Crystals of space group R3m that contain selenium: calculated longitudinal speed of sound, elastic constant C44, formation energy and maximum zone-centre phonon frequency without LO shift

We report the longitudinal speed of sound, elastic constant C44, formation energy and maximum zone-centre phonon frequency without LO shift of 10 crystals of space group R3m that contain selenium. Every value results from a calculation with PET-OMAD-S in UPET.

```
crystal,longitudinal speed of sound (km/s),C44 (GPa),formation energy (eV/atom),"max. phonon at Γ, no LO shift (cm⁻¹)"
GeSnTeSe,3.38,33,-0.2622,162.16
Zn4Te3Se,3.84,21,-0.4522,217.23
GeSnSeS,3.81,38,-0.3499,219.17
GaCdSbSe,3.68,18,-0.3427,220.59
Hg4Te2SeS,2.78,10,-0.1368,236.49
MgHgTeSe,3.05,9,-0.5989,242.55
Cd4Te2SeS,3.42,13,-0.4556,264.35
Zn4Te2SeS,4.13,23,-0.5253,299.77
Zn3Cd2SeS4,4.53,20,-0.6990,338.46
Mg2Zn3SeS4,5.20,19,-1.0166,383.80
```

A higher formation energy mostly goes with a lower longitudinal speed of sound in this set. One exception is GeSnSeS: its formation energy is higher than that of MgHgTeSe (−0.3499 eV/atom against −0.5989 eV/atom), yet its longitudinal speed of sound is higher (3.81 km/s against 3.05 km/s). Along the series Zn4Te2SeS 4.13 km/s, Cd4Te2SeS 3.42 km/s, Hg4Te2SeS 2.78 km/s, only one element changes, moving down a group, and the longitudinal speed of sound falls at each step.